### Results for point defects in crystals that contain niobium: defect formation energy, maximum shift of a host atom and outward shift of the neighbours

The table lists the defect formation energy, maximum shift of a host atom and outward shift of the neighbours of 12 point defects in crystals that contain niobium, calculated with rVV10 in the unnamed code.

| crystal | crystal structure | defect | defect formation energy (eV) | max. shift of a host atom (Å) | mean outward shift of neighbours (Å) |
|---|---|---|---|---|---|
| Zr2HfNbTe8 | C2/m | Te vacancy (site 2 of 4), cell of 23 atoms | 2.597 | 0.569 | 0.41 |
| NbWTeSe3 | P3m1 | Se vacancy (site 2 of 3), cell of 23 atoms | 2.364 | 0.327 | 0.22 |
| Nb2Sn2SeS7 | P3m1 | Nb vacancy (next to 3 S and 3 Se), cell of 35 atoms | 3.662 | 0.505 | 0.18 |
| NbW2MoS8 | P-6m2 | S-on-W antisite, cell of 36 atoms | 5.644 | 0.193 | 0.11 |
| NbVMo2S8 | P-6m2 | Nb-on-Mo antisite, cell of 36 atoms | -0.543 | 0.039 | 0.04 |
| NbWSe4 | P-6m2 | Nb-on-W antisite, cell of 24 atoms | -1.034 | 0.032 | 0.03 |
| NbWTe2Se2 | P-6m2 | Nb-on-W antisite, cell of 24 atoms | -1.402 | 0.033 | 0.03 |
| NbMoS4 | P-6m2 | Nb-on-Mo antisite, cell of 24 atoms | -0.662 | 0.030 | 0.03 |
| NbMoTe4 | P-6m2 | Nb vacancy, cell of 23 atoms | 2.182 | 0.100 | 0.00 |
| TiNb2PtS8 | P3m1 | Nb vacancy (site 1 of 2), cell of 35 atoms | 4.669 | 0.205 | -0.05 |
| NbWSeS3 | Cm | S vacancy (site 6 of 6), cell of 23 atoms | 3.119 | 0.185 | -0.15 |
| NbW3Se8 | Pmm2 | Se vacancy (site 1 of 4), cell of 23 atoms | 2.630 | 0.258 | -0.20 |

The defect formation energy and the maximum shift of a host atom tend to rise together: where the defect formation energy is higher, the maximum shift of a host atom is usually larger. An exception appears with the S-on-W antisite in NbW2MoS8, whose defect formation energy of 5.644 eV exceeds that of the Te vacancy in Zr2HfNbTe8 (2.597 eV). Its maximum shift of a host atom, 0.193 Å, is nevertheless smaller than that of the Te vacancy in Zr2HfNbTe8, 0.569 Å.

The pure elements serve as the reservoir for added or removed atoms, and all defects are neutral.